What follows is a table of 15 crystals of space group P-3m1. The density, Young's modulus and minimum direct gap in it were calculated at the PBEsol level with the unnamed plane-wave code.

```
crystal     density (g/cm³)  Young's modulus (GPa)  minimum direct gap (eV)
Sc5InN6                5.15                    350                     1.20
Ba2Ti3PbO9             6.89                    274                     2.09
Ti3SnPb2O9             7.58                    247                     1.33
AlGaCu2O4              5.74                    189                     2.12
LaScAl2O6              4.71                    184                     3.88
AlInCu2O4              5.89                    133                     1.30
SiGe5                  4.86                    127                     0.19
Sc2O3                  4.24                    112                     3.92
Mg2SnS3                3.71                    100                     1.35
Ca2PbF6                5.09                     83                     4.93
Sr3SeS2                4.07                     81                     2.62
MgCdS2                 4.44                     76                     1.48
CaMg2Sb2               3.97                     68                     1.38
Sc2Se3                 4.49                     27                     1.80
Cs5RbBr6               3.75                     15                     4.30
```

If you sort by Young's modulus, Sc5InN6 comes out on top with 350 GPa and Cs5RbBr6 at the bottom with 15 GPa. As a rough rule, crystals with a higher density here also tend to have a higher Young's modulus, though not in every case. For Sc2Se3 and Mg2SnS3, the density is 4.49 g/cm³ and 3.71 g/cm³, and the Young's modulus is 27 GPa and 100 GPa. Here the crystal with the higher density has the lower Young's modulus, against the tendency. Sc5InN6 and Ca2PbF6 have nearly the same density (5.15 g/cm³ and 5.09 g/cm³), but their Young's modulus differs clearly: 350 GPa against 83 GPa.

Not every crystal in this list can necessarily be made. Calculations of this kind cannot show that, and some of the entries exist only on paper.